We calculated maximum zone-centre phonon frequency without LO shift, minimum optical phonon frequency and lattice parameter a for 13 crystals of the WC type with PBE, using the unnamed plane-wave code. The table gives the results.

```
crystal,"max. phonon at Γ, no LO shift (cm⁻¹)",min. optical phonon at Γ (cm⁻¹),a (Å)
InHg,98.2,32,3.5680
LuHf,112.3,74,3.3285
ZnIn,156.3,72,3.4489
HfGa,212.8,88,3.1243
MgIn,216.6,102,3.3987
AlRu,376.6,226,2.8910
WN,459.9,450,2.8680
MoN,480.9,474,2.8717
TaC,495.0,486,3.0529
NbN,519.7,504,2.9612
CrN,574.3,559,2.6777
MoC,589.0,519,2.9155
WC,602.1,566,2.9218
```

Crystals with a larger lattice parameter a mostly have a lower minimum optical phonon frequency. An exception: the lattice parameter a of WC is larger than that of WN (2.9218 Å against 2.8680 Å), whereas its minimum optical phonon frequency is higher (566 cm⁻¹ against 450 cm⁻¹). The series CrN 2.6777 Å, MoN 2.8717 Å, WN 2.8680 Å varies one element down a group, and the lattice parameter a rises at some steps and falls at others.